**Calculated minimum direct gap, effective electron mass and effective hole mass for crystals of space group P3m1**

For 6 crystals of space group P3m1, we calculated the minimum direct gap, effective electron mass and effective hole mass with PBE+D3(BJ) in CP2K 2026.2, and the results are gathered in the table below. The crystal structures were not relaxed with the same method. That step had already been done with PBE.

| crystal | minimum direct gap (eV) | electron mass (mₑ) | hole mass (mₑ) |
|---|---|---|---|
| Sr3SiSe | 0.63 | 0.2 | 0.520 |
| Cd6SeS5 | 0.70 | 0.1 | 0.353 |
| Zn6SeS5 | 1.46 | 0.2 | 0.411 |
| Mg6SeS5 | 2.66 | 0.2 | 0.722 |
| SiC | 3.05 | 0.3 | 0.569 |
| LaLuO3 | 3.88 | 1.6 | 5.043 |

There is a general tendency for the effective electron mass to be larger in crystals whose effective hole mass is larger. An exception appears with Mg6SeS5 and SiC. The effective electron mass of Mg6SeS5 is smaller (0.2 mₑ, against 0.3 mₑ for SiC), even though Mg6SeS5 has the larger effective hole mass (0.722 mₑ, against 0.569 mₑ).